### Results for crystals of four elements: elastic constant C44 and mean nearest-neighbour distance

Listed in the table are the elastic constant C44 and mean nearest-neighbour distance of 6 crystals of four elements, computed with MACE-MPA-0 using the MACE 0.3.16 code.

```
crystal     structure  C44 (GPa)  mean nearest-neighbour distance (Å)
Al3Ga2BN6        P3m1         76                                1.829
Cd2Hg2SeS3        R3m         12                                2.596
LaGa2BiO6       P-3m1         89                                2.034
GaInFe2O6       P-3m1         70                                2.024
MnNi3Pt3Ru       P4mm        121                                2.596
ScRu2BiO6          R3         51                                2.104
```

If you compare the mean nearest-neighbour distance with the elastic constant C44 crystal by crystal, no clear trend appears. At one end of the range is MnNi3Pt3Ru, whose elastic constant C44 is highest in the table at 121 GPa, and at the other end is Cd2Hg2SeS3, whose elastic constant C44 is lowest, at 12 GPa.